The table lists the formation energy, density and volume per atom of 8 crystals of space group R-3m that contain antimony, as calculated with SevenNet-0 in SevenNet 0.13.0. Mean atomic masses are taken from the chemical formula and are not results of the calculations.

```
crystal	formation energy (eV/atom)	density (g/cm³)	volume per atom (Å³)	mean atomic mass (u)
K5CuSb2	-0.360	2.92	35.766	62.8
InSb	-0.011	6.81	28.854	118.3
Na5CuSb2	-0.353	3.32	26.417	52.8
HgSbSe2	-0.125	7.69	25.923	120.1
HgSbS2	-0.050	6.89	23.283	96.6
NaPt4Sb2	-0.353	11.97	20.754	149.5
Sn4Bi3SbO14	-1.496	7.84	13.937	65.8
GaSbN2	0.585	7.31	12.466	54.9
```

A volume per atom of 35.766 Å³ is calculated for K5CuSb2, the largest value in the table. The smallest, 12.466 Å³, belongs to GaSbN2. Crystals with a larger volume per atom tend to have a lower density. NaPt4Sb2 does not follow this tendency. Compared with GaSbN2, it has the larger volume per atom (20.754 Å³ against 12.466 Å³), but the higher density (11.97 g/cm³ against 7.31 g/cm³). For NaPt4Sb2, a larger volume per atom is combined with a higher density than for GaSbN2. The explanation lies in the atomic masses: on average, the atoms of NaPt4Sb2 weigh 149.5 u, those of GaSbN2 54.9 u. A similar volume per atom does not imply a similar density: Na5CuSb2 and HgSbSe2 have 26.417 Å³ and 25.923 Å³ but 3.32 g/cm³ and 7.69 g/cm³.